Calculated density and volume per atom of 11 crystals that contain platinum are given below. Method: PET-OMat-S+D3(BJ). Program: UPET 0.3.1. The mean atomic mass is not a calculated result. It follows from the formula.

<table>
<tr><th>crystal</th><th>structure</th><th>mean atomic mass (u)</th><th>density (g/cm³)</th><th>volume per atom (Å³)</th></tr>
<tr><td>Na2PtO6</td><td>R-3</td><td>37</td><td>5.446</td><td>11.420</td></tr>
<tr><td>K2PtC2</td><td>P-3m1</td><td>59</td><td>4.204</td><td>23.486</td></tr>
<tr><td>ZrPtS4</td><td>P3m1</td><td>69</td><td>5.700</td><td>20.128</td></tr>
<tr><td>Pt2Sn2SeS7</td><td>P3m1</td><td>78</td><td>6.434</td><td>20.023</td></tr>
<tr><td>HfPtS4</td><td>C2/m</td><td>84</td><td>6.929</td><td>20.042</td></tr>
<tr><td>TiPtSi</td><td>half-Heusler</td><td>90</td><td>9.083</td><td>16.517</td></tr>
<tr><td>ZrPtSe4</td><td>P2/m</td><td>100</td><td>7.383</td><td>22.572</td></tr>
<tr><td>PtSn2Se6</td><td>P-3m1</td><td>101</td><td>7.188</td><td>23.265</td></tr>
<tr><td>CsPt2S3</td><td>R-3m</td><td>103</td><td>6.823</td><td>25.119</td></tr>
<tr><td>TiPtGe</td><td>half-Heusler</td><td>105</td><td>10.067</td><td>17.351</td></tr>
<tr><td>TiPtSn</td><td>half-Heusler</td><td>121</td><td>10.260</td><td>19.511</td></tr>
</table>

Density: maximum 10.260 g/cm³ (TiPtSn), minimum 4.204 g/cm³ (K2PtC2). Mean atomic mass and density tend to rise together: where mean atomic mass is higher, density is mostly higher. Compare CsPt2S3 and TiPtSi: mean atomic mass 103 u against 90 u, density 6.823 g/cm³ against 9.083 g/cm³. Here the higher mean atomic mass comes with a density that is lower. Volume per atom: 25.119 Å³ for CsPt2S3, 16.517 Å³ for TiPtSi. This explains why CsPt2S3 is less dense than TiPtSi despite its heavier atoms, because density equals mean atomic mass over volume per atom. Density increases at every step down the group in the series TiPtSi 9.083 g/cm³, TiPtGe 10.067 g/cm³, TiPtSn 10.260 g/cm³.